For this part of the report, 8 crystals that contain fluorine were calculated with PBEsol in VASP, and their Poisson's ratio and elastic constant C12 are given in the table.

| crystal | Poisson's ratio | C12 (GPa) |
|---|---|---|
| ZnPdF6 (R-3) | 0.2191 | 7 |
| RbCaF3 (cubic perovskite) | 0.2758 | 22 |
| CdPtF6 (R-3) | 0.2808 | 12 |
| KNiF3 (cubic perovskite) | 0.2912 | 48 |
| Rb2KAlF6 (Fm-3m) | 0.3012 | 19 |
| BaSiF6 (R-3m) | 0.3033 | 42 |
| CsNaGeF6 (F-43m) | 0.3258 | 24 |
| BaCdF4 (R-3m) | 0.4127 | 76 |

Crystals with a higher Poisson's ratio tended to have a higher elastic constant C12 as well. CsNaGeF6 and KNiF3 went against this. With 0.3258, CsNaGeF6 had a higher Poisson's ratio than KNiF3, which had 0.2912. Even so, the elastic constant C12 of CsNaGeF6, 24 GPa, was lower than that of KNiF3, 48 GPa. At the top end, the Poisson's ratio of BaCdF4 was 0.4127. At the bottom end was ZnPdF6, with a Poisson's ratio of 0.2191.